### The volume per atom, band gap and density of crystals of space group I4_1/amd

Calculations with optB88-vdW, run in CP2K, supply the volume per atom, band gap and density of the 8 crystals of space group I4_1/amd in the table. The mean atomic mass in the table follows from the formula and not from the calculations.

\begin{tabular}{lrrrr}
\hline
crystal & volume per atom (Å³) & mean atomic mass (u) & band gap (eV) & density (g/cm³) \\
\hline
AuBr & 29.02 & 138.44 & 1.683 & 7.921 \\
HfO2 & 13.88 & 70.16 & 4.541 & 8.394 \\
SrSi2 & 22.92 & 47.93 & 0.000 & 3.472 \\
HfSiO4 & 10.77 & 45.10 & 5.347 & 6.951 \\
ZrO2 & 14.63 & 41.07 & 3.902 & 4.660 \\
GeO2 & 10.96 & 34.88 & 1.860 & 5.282 \\
TiO2 & 11.61 & 26.62 & 2.018 & 3.808 \\
SiO2 & 8.75 & 20.03 & 5.894 & 3.800 \\
\hline
\end{tabular}

The band gap and the volume per atom mostly move in opposite directions in this table. HfO2 and GeO2 run against this trend: HfO2 has the larger band gap (4.541 eV against 1.860 eV), yet its volume per atom is larger, 13.88 Å³ against 10.96 Å³.

At the top of the range in band gap stands SiO2 with 5.894 eV. At the bottom stands SrSi2 with 0.000 eV. The band gap climbs step by step as one element descends its group: TiO2 2.018 eV, ZrO2 3.902 eV, HfO2 4.541 eV.